### A look at the volume per atom and degree of spin polarisation near the Fermi level of crystals that contain oxygen

I ran r2SCAN calculations in VASP 6.6.1 for 16 crystals that contain oxygen, and the table collects the resulting volume per atom and degree of spin polarisation near the Fermi level.

\begin{tabular}{lrrr}
\hline
crystal & structure & volume per atom (Å³) & degree of spin polarisation (\%) \\
\hline
PrGaO3 & cubic perovskite & 11.413 & 100.0 \\
LaVO3 & R-3c & 12.002 & 100.0 \\
MnHO2 & Cmcm & 8.720 & 100.0 \\
Ba2CoMoO6 & Fm-3m & 13.077 & 100.0 \\
TaVO4 & Cmmm & 11.110 & 100.0 \\
Zn4CuO5 & I-4m2 & 11.770 & 99.0 \\
Y3CoO6 & P-62m & 16.815 & 93.2 \\
SrRuO3 & I4/mcm & 12.189 & 87.2 \\
Ba2HfRuO6 & P4/mmm & 13.710 & 85.0 \\
Sr2TaRuO6 & P4/mmm & 12.795 & 82.6 \\
Sr2NbRuO6 & P4/mmm & 12.739 & 79.6 \\
CaRuO3 & cubic perovskite & 11.861 & 66.3 \\
BaSrCo2O6 & P4/mmm & 11.496 & 63.6 \\
BaZrFe2O6 & P4/mmm & 11.378 & 61.2 \\
In2NiO4 & I4/mmm & 11.459 & 27.3 \\
Sr3Mn2O5 & Immm & 14.275 & 12.3 \\
\hline
\end{tabular}

For PrGaO3 and BaSrCo2O6, the volumes per atom of 11.413 Å³ and 11.496 Å³ are practically the same, while the degrees of spin polarisation near the Fermi level of 100.0 % and 63.6 % differ clearly. Here the volume per atom and the degree of spin polarisation near the Fermi level appear to go their own ways.